# Calculated densities of states near the Fermi level of crystals of space group Pmmm that contain germanium

Listed here are 8 crystals of space group Pmmm that contain germanium together with their densities of states near the Fermi level, as calculated in FLEUR MaX-R8.1 at the PBEsol level. The crystal structures were relaxed beforehand with r2SCAN. The mean atomic mass given for each crystal follows from its formula alone.

| crystal | DOS within 0.2 eV of the Fermi level (states/eV per atom) | mean atomic mass (u) |
|---|---|---|
| Ti3VSi2Ge2 | 0.68 | 49 |
| ZrTiSiGe | 0.54 | 60 |
| Ti3TaSi2Ge2 | 0.62 | 66 |
| Cd2Ge2TeS3 | 0.12 | 74 |
| TiTaSiGe | 0.47 | 82 |
| Ti3NbSi2Ge2 | 0.62 | 55 |
| HfTi3Ge4 | 0.54 | 77 |
| Ti2SiGe | 0.61 | 49 |

Where the mean atomic mass is higher, the density of states near the Fermi level is usually lower, although the relation is not strict. Ti3TaSi2Ge2 and Ti2SiGe run against this trend. The mean atomic mass of Ti3TaSi2Ge2 is higher (66 u versus 49 u), while its density of states near the Fermi level is higher (0.62 states/eV per atom versus 0.61 states/eV per atom). Ti3VSi2Ge2 has the highest density of states near the Fermi level in the table, at 0.68 states/eV per atom, while Cd2Ge2TeS3 has the lowest, at 0.12 states/eV per atom.